## Computed gap between filled and empty levels and substitution energy for nitrogen-doped crystals

For this sheet I ran r2SCAN calculations in GPAW on 12 nitrogen-doped crystals. The table gives the resulting gap between filled and empty levels and substitution energy.

| crystal | crystal structure | defect | gap between filled and empty levels (eV) | substitution energy (eV) |
|---|---|---|---|---|
| Y3C2I | P-3m1 | N-doped, cell of 24 atoms | 0.000 | -2.44 |
| GeSiC2 | P-4m2 | N-doped, cell of 32 atoms | 0.000 | 0.15 |
| CaC2 | C2/c | N-doped, cell of 24 atoms | 0.000 | -1.20 |
| GeC | P3m1 | N-doped, cell of 30 atoms | 0.000 | 0.72 |
| SiSn5C6 | P31m | N-doped, cell of 36 atoms | 0.000 | 0.13 |
| Sn2SeS3 | Imm2 | N-doped, cell of 24 atoms | 0.881 | 2.82 |
| HfO2 | P4_2/nmc | N-doped, cell of 24 atoms | 0.955 | 5.68 |
| TaNbO5 | Pm | N-doped, cell of 28 atoms | 1.318 | 5.29 |
| GeSn3O8 | Pmmm | N-doped, cell of 24 atoms | 1.462 | 4.76 |
| Na2PHO4 | P2_1 | N-doped, cell of 32 atoms | 1.533 | 5.25 |
| SiO2 | P4_2/mnm | N-doped, cell of 24 atoms | 1.664 | 4.64 |
| GeSnO4 | P2/c | N-doped, cell of 24 atoms | 2.161 | 4.43 |

The substitution energy ranges from -2.44 eV for N-doped Y3C2I up to 5.68 eV for N-doped HfO2. Crystals with a larger gap between filled and empty levels mostly have a higher substitution energy as well. One counterexample is N-doped GeSnO4 compared with N-doped HfO2. Its gap between filled and empty levels is larger (2.161 eV versus 0.955 eV), while its substitution energy is lower (4.43 eV versus 5.68 eV). The 5 crystals that contain carbon have a mean substitution energy of -0.53 eV. For the others the mean is 4.70 eV.